Listed here are 13 crystals of space group Imm2 that contain tin together with their band gap and formation energy. The calculations used PBEsol as implemented in ABINIT 10.8.3.

```
crystal     band gap (eV)  formation energy (eV/atom)
Si2GeSnO8           2.535                      −2.158
SiGeSn2O8           1.639                      −1.894
Si4SnC5             0.806                      −0.013
Si3Sn7              0.000                       0.154
Si7GeSn2            0.000                       0.099
Zn3Sn2O5            1.471                      −1.354
Si4GeSnC4           0.000                       0.227
SiGeSnCO8           2.053                      −1.566
HfSiGeSnO8          2.288                      −2.346
Si5Sn               0.218                       0.070
ZrHfSnPbO6          1.519                      −2.537
ZrTiSnPbO6          1.616                      −2.433
Zn3SnO4             1.573                      −1.219
```

On the whole, formation energy runs against band gap: where the band gap is larger, the formation energy tends to be lower. SiGeSnCO8 and ZrHfSnPbO6 go against this: SiGeSnCO8 has the larger band gap of the two (2.053 eV against 1.519 eV), yet its formation energy is higher, −1.566 eV/atom against −2.537 eV/atom. The tendency also fails for Si2GeSnO8 and ZrTiSnPbO6. Although Si2GeSnO8 has the larger band gap of the two (2.535 eV versus 1.616 eV), its formation energy is higher: −2.158 eV/atom against −2.433 eV/atom. Averaged over the 8 crystals that contain oxygen, the band gap is 1.837 eV. The remaining crystals average 0.205 eV.